# Calculated density and volume per atom of crystals of two elements

For 16 crystals of two elements I calculated the density and volume per atom with PBEsol+rVV10, using VASP, and the following table sets out the results. I have included the mean atomic mass, but it was not calculated in the same sense as the other columns. It comes from the formula alone.

| crystal | structure | density (g/cm³) | mean atomic mass (u) | volume per atom (Å³) |
|---|---|---|---|---|
| TaSe2 | CdI2 type | 8.97 | 112.96 | 20.92 |
| MnSn2 | I4/mcm | 8.70 | 97.45 | 18.60 |
| TaS2 | CdI2 type | 7.34 | 81.69 | 18.47 |
| MoSe2 | P6_3/mmc | 7.09 | 84.63 | 19.82 |
| YSb | rock salt | 6.13 | 105.33 | 28.52 |
| SnS | CsCl type | 5.94 | 75.38 | 21.09 |
| LaP | rock salt | 5.31 | 84.94 | 26.58 |
| BeTe | zinc blende | 5.15 | 68.31 | 22.01 |
| GaP | wurtzite | 4.18 | 50.35 | 20.00 |
| Mg3Sb2 | P-3m1 | 4.09 | 63.29 | 25.71 |
| Sc2C | antifluorite | 3.90 | 33.97 | 14.48 |
| BN | zinc blende | 3.52 | 12.41 | 5.86 |
| GaF | zinc blende | 3.50 | 44.36 | 21.06 |
| CaO | I4_1md | 3.46 | 28.04 | 13.44 |
| MgB2 | cubic Laves | 2.90 | 15.31 | 8.76 |
| BN | R3m | 2.29 | 12.41 | 9.01 |

Of the crystals in the table, YSb has the largest volume per atom (28.52 Å³) and BN (zinc blende) the smallest (5.86 Å³). On the whole, crystals with a higher mean atomic mass also have a larger volume per atom, though the rule is not strict.

Not every pair fits. For MnSn2 and Mg3Sb2 the mean atomic mass is 97.45 u and 63.29 u, the volume per atom 18.60 Å³ and 25.71 Å³, so MnSn2 has the smaller volume per atom in spite of its higher mean atomic mass. Here is another case that does not fit. Compared with GaF, TaS2 has the higher mean atomic mass, 81.69 u against 44.36 u, and still its volume per atom is smaller: 18.47 Å³ as opposed to 21.06 Å³. Of the crystals in the table, 3 contain boron. Their mean volume per atom is 7.88 Å³, against 20.82 Å³ for the remaining ones.